**Substitution energy, change in volume per atom and distance to the site's neighbours for lithium-doped crystals**

This table holds calculated substitution energy, change in volume per atom and distance to the site's neighbours of 7 lithium-doped crystals. Method: MACE-MPA-0, program: MACE 0.3.16.

| crystal | crystal structure | defect | substitution energy (eV) | change in volume (%) | mean distance to neighbours (Å) |
|---|---|---|---|---|---|
| ZnHgS2 | P3m1 | Li-doped, cell of 36 atoms | −1.797 | −1.444 | 2.392 |
| Cu2ZnSnS4 | I-4 | Li-doped, cell of 32 atoms | −0.681 | −0.232 | 2.383 |
| Pb6Te2Se3S | P3m1 | Li-doped, cell of 36 atoms | −0.622 | −1.334 | 3.085 |
| ZnSe | zinc blende | Li-doped, cell of 32 atoms | −0.547 | 0.815 | 2.519 |
| Mg2AgPd | P4/mmm | Li-doped, cell of 32 atoms | 0.178 | 0.155 | 3.058 |
| Ti4Cu2O | F-43m | Li-doped, cell of 28 atoms | 0.821 | 0.324 | 2.490 |
| SiC | P3m1 | Li-doped, cell of 70 atoms | 3.704 | 0.808 | 2.095 |

Of all crystals here, Li-doped SiC has the highest substitution energy and Li-doped ZnHgS2 the lowest. Crystals with a larger change in volume per atom mostly have a higher substitution energy as well. An exception: Li-doped ZnSe has a larger change in volume per atom than Li-doped Ti4Cu2O (0.815 % against 0.324 %), while its substitution energy is lower (−0.547 eV against 0.821 eV). Mean substitution energy: −1.033 eV for the 3 crystals that contain sulfur, 1.039 eV for the rest. A similar change in volume per atom need not mean a similar substitution energy. Li-doped ZnSe has 0.815 % and −0.547 eV, Li-doped SiC has 0.808 % and 3.704 eV. Energies are given for neutral defects, taking the pure elements as the source and sink of atoms.